The maximum atomic spin moment and band gap on the k-point mesh of 19 crystals of four elements are listed below. They were computed with VASP 6.6.1, using r2SCAN. All structures had first been relaxed with PBE+U. A gap below 0.1 eV counts as zero. Unlike the other columns, the mean atomic mass comes from the formula alone.

```
crystal                mean atomic mass (u)  max. spin moment of an atom (μB)  gap on the k-point mesh (eV)
Li2V3CoO10 (Pm)                          24                               2.9                          0.57
LiVCoF6 (P321)                           26                               2.8                          0.00
Na3V2NiO6 (P-1)                          27                               1.6                          0.43
K2MnCoF6 (P2_1/m)                        31                               4.6                          1.40
Cr2SeO4F2 (C2/c)                         32                               3.7                          0.72
Mg2FeMo2O8 (Cmce)                        33                               3.7                          0.00
CaMnInF7 (C2/c)                          34                               4.6                          2.07
K2Zn2Fe4O7 (P4_2/mnm)                    36                               3.5                          0.41
RbFe4O5F (C2/m)                          37                               3.9                          0.25
Cr2CdNiO6 (P1)                           37                               2.3                          0.10
Rb2CaNiF6 (R-3m)                         38                               1.8                          3.24
InFeCo4O7 (P6_3/mmc)                     40                               4.0                          0.00
Rb2FeCoF6 (Fm-3m)                        40                               4.0                          0.20
NaV2TlO6 (C2/c)                          43                               0.0                          2.78
Cd2FeSiO5 (P4/nmm)                       43                               3.7                          0.00
Sr4FeMoO8 (Cmmm)                         45                               4.0                          0.00
Rb2CoTe2O6 (C2/m)                        53                               2.7                          1.85
LaFe4Bi3O12 (Pm)                         59                               4.0                          1.70
VTlSbO4 (P4_322)                         63                               0.0                          0.00
```

Knowing the maximum atomic spin moment of a crystal here says little about its band gap on the k-point mesh.

A calculated crystal is not necessarily one that can be made. These calculations do not decide this. Some of the crystals here are known only on paper.